### Calculated surface energy and mean nearest-neighbour distance for films with (100) faces

This table covers 15 films with (100) faces. The columns give surface energy and mean nearest-neighbour distance, calculated with PET-OMAD-S using UPET 0.3.1.

<table>
<tr><th>crystal</th><th>crystal structure</th><th>film</th><th>surface energy (J/m²)</th><th>mean nearest-neighbour distance (Å)</th></tr>
<tr><td>Al2GaSb3(100)</td><td>Imm2</td><td>4.4 Å</td><td>0.5</td><td>2.6134</td></tr>
<tr><td>TaNb(100)</td><td>Cmmm</td><td>4.9 Å</td><td>2.5</td><td>2.7307</td></tr>
<tr><td>KGa2In2(100)</td><td>I4/mmm</td><td>9.2 Å</td><td>0.5</td><td>2.8395</td></tr>
<tr><td>PdPt(100)</td><td>P4/nmm</td><td>6.9 Å</td><td>2.0</td><td>2.6446</td></tr>
<tr><td>TiAl2(100)</td><td>Cmmm</td><td>3.9 Å</td><td>1.9</td><td>2.7146</td></tr>
<tr><td>PtGe2(100)</td><td>Pnnm</td><td>11.5 Å</td><td>1.6</td><td>2.4560</td></tr>
<tr><td>CdSb2(100)</td><td>Pna2_1</td><td>11.3 Å</td><td>0.2</td><td>2.7825</td></tr>
<tr><td>Si5Ge2C3(100)</td><td>C2</td><td>3.8 Å</td><td>1.6</td><td>2.0352</td></tr>
<tr><td>Al4RuMo(100)</td><td>Cmmm</td><td>4.5 Å</td><td>1.9</td><td>2.6048</td></tr>
<tr><td>BaPtSi3(100)</td><td>I4mm</td><td>4.4 Å</td><td>0.8</td><td>2.5846</td></tr>
<tr><td>Al2O3(100)</td><td>C2/m</td><td>5.8 Å</td><td>0.7</td><td>1.7894</td></tr>
<tr><td>NbAlO4(100)</td><td>C2/m</td><td>5.8 Å</td><td>0.7</td><td>1.8410</td></tr>
<tr><td>Y2O3(100)</td><td>C2/m</td><td>4.5 Å</td><td>1.3</td><td>2.1766</td></tr>
<tr><td>Zr3Ga2(100)</td><td>P4/mbm</td><td>10.9 Å</td><td>2.0</td><td>2.6877</td></tr>
<tr><td>Ag2GeO3(100)</td><td>Pmmn</td><td>4.6 Å</td><td>0.8</td><td>1.8769</td></tr>
</table>

KGa2In2(100) has the largest mean nearest-neighbour distance in the table, at 2.8395 Å. Al2O3(100) has the smallest, at 1.7894 Å. No clear pattern links the surface energy to the mean nearest-neighbour distance in this set.